### Computed volume per atom, band gap on the k-point mesh and formation energy of crystals that contain oxygen

Listed below are the volume per atom, band gap on the k-point mesh and formation energy of 10 crystals that contain oxygen. The values were calculated with VASP at the PBE+U level. A gap below 0.1 eV counts as zero.

| crystal | structure | volume per atom (Å³) | gap on the k-point mesh (eV) | formation energy (eV/atom) |
|---|---|---|---|---|
| LaFe3B4O12 | C2 | 10.56 | 2.41 | -2.594 |
| Sr3CrInO6 | R-3c | 14.29 | 2.51 | -2.745 |
| VMnHgO4 | Cmcm | 13.73 | 0.65 | -1.759 |
| K3NdV2O8 | P2_1/m | 16.73 | 3.65 | -2.711 |
| Ni2Te2O9 | Fdd2 | 12.75 | 0.00 | -1.039 |
| LiVNiO4 | Imma | 10.23 | 2.91 | -2.124 |
| CaMn4Fe3O12 | R-3 | 10.52 | 0.20 | -1.911 |
| Zn2Fe2Ir2O9 | P-3c1 | 10.84 | 0.00 | -1.406 |
| Ba4Cr6MoO16 | Fmm2 | 19.50 | 1.35 | -2.384 |
| Na4CoAgO4 | Pmn2_1 | 14.94 | 1.46 | -1.336 |

A mean band gap on the k-point mesh of 2.40 eV is found for the 3 crystals that contain vanadium, and of 1.13 eV for the others. As a general tendency, crystals whose band gap on the k-point mesh is larger have a lower formation energy. One counterexample is found in Na4CoAgO4, whose band gap on the k-point mesh is larger than that of CaMn4Fe3O12 (1.46 eV against 0.20 eV) while its formation energy is higher (-1.336 eV/atom against -1.911 eV/atom).